# Calculated values: volume per atom, band gap on the k-point mesh and formation energy of crystals that contain chromium

For 10 crystals that contain chromium, the table gives the volume per atom, band gap on the k-point mesh and formation energy as calculated with PBE+U in VASP. A gap below 0.1 eV counts as zero.

```
crystal              volume per atom (Å³)  gap on the k-point mesh (eV)  formation energy (eV/atom)
GdCr4Ga2 (P4_2/mnm)                  16.1                          0.00                       0.100
Li2Cr3NiO8 (R-3m)                    10.3                          0.62                      -2.031
BaCr7O12 (Im-3)                      10.8                          0.00                      -2.256
SrMn4CrO7 (Cmc2_1)                   13.5                          0.00                      -2.115
NaCrFeO4 (P4_322)                    11.2                          0.83                      -1.844
KNa2CrO3 (P4_2/mnm)                  16.4                          1.34                      -1.676
CrNiAgF6 (C2/c)                      15.4                          2.54                      -2.359
Ba2CrP2O9 (P2_1/m)                   14.5                          0.36                      -2.978
Cr2Ga2In2O9 (Pbam)                   12.7                          0.00                      -2.046
MgCr3Fe2O8 (Cm)                      11.1                          2.17                      -2.272
```

The data show no clear connection between the band gap on the k-point mesh and the formation energy.